In this example we computed the work function and density of states near the Fermi level of 15 films with (100) faces. Every calculation used r2SCAN+rVV10 and was run in VASP. As a first step, done beforehand, the crystal structures had been relaxed with r2SCAN.

| crystal | crystal structure | film | work function (eV) | DOS within 0.2 eV of the Fermi level (states/eV per atom) |
|---|---|---|---|---|
| VO2(100) | P4_2/mnm | 11.3 Å | 5.984 | 0.3 |
| Pt2SiGe(100) | Pmma | 4.9 Å | 5.011 | 0.1 |
| PtGe(100) | Pnma | 11.5 Å | 4.989 | 0.3 |
| NiPtSi2(100) | Pmn2_1 | 7.0 Å | 4.986 | 0.4 |
| CrP2(100) | C2/m | 3.5 Å | 4.801 | 0.6 |
| PdPtSiGe(100) | Pmn2_1 | 7.2 Å | 4.796 | 0.4 |
| NiGe(100) | Pnma | 10.6 Å | 4.774 | 0.4 |
| NiPdGe2(100) | Pmn2_1 | 7.0 Å | 4.645 | 0.5 |
| TiCoSiGe(100) | Pmn2_1 | 7.6 Å | 4.603 | 0.7 |
| TaSiAs(100) | P4/nmm | 7.0 Å | 4.549 | 0.6 |
| TiNiGe2(100) | Pmn2_1 | 7.7 Å | 4.481 | 0.6 |
| W2MoSi4Ge2(100) | Fmm2 | 9.2 Å | 4.379 | 0.5 |
| ThOsSi3(100) | I4mm | 12.6 Å | 4.242 | 0.4 |
| ThSb2(100) | P4/nmm | 6.5 Å | 4.156 | 0.8 |
| Ti2Mo3(100) | C2/m | 12.7 Å | 3.562 | 1.1 |

Next we compared the density of states near the Fermi level with the work function. Crystals with a higher density of states near the Fermi level mostly had a smaller work function, though not in every case. The trend breaks for CrP2(100) and ThOsSi3(100). Although the density of states near the Fermi level of CrP2(100) is higher (0.6 states/eV per atom, compared with 0.4 states/eV per atom for ThOsSi3(100)), the work function of CrP2(100) is larger (4.801 eV, compared with 4.242 eV). TiCoSiGe(100) was also an exception: its density of states near the Fermi level was higher than that of W2MoSi4Ge2(100) (0.7 states/eV per atom against 0.5 states/eV per atom), yet its work function was larger (4.603 eV against 4.379 eV). The 3 crystals that contain titanium had a mean work function of 4.215 eV. For the other crystals the mean was 4.776 eV. Of all the crystals, VO2(100) had the largest work function (5.984 eV), while Ti2Mo3(100) had the smallest (3.562 eV).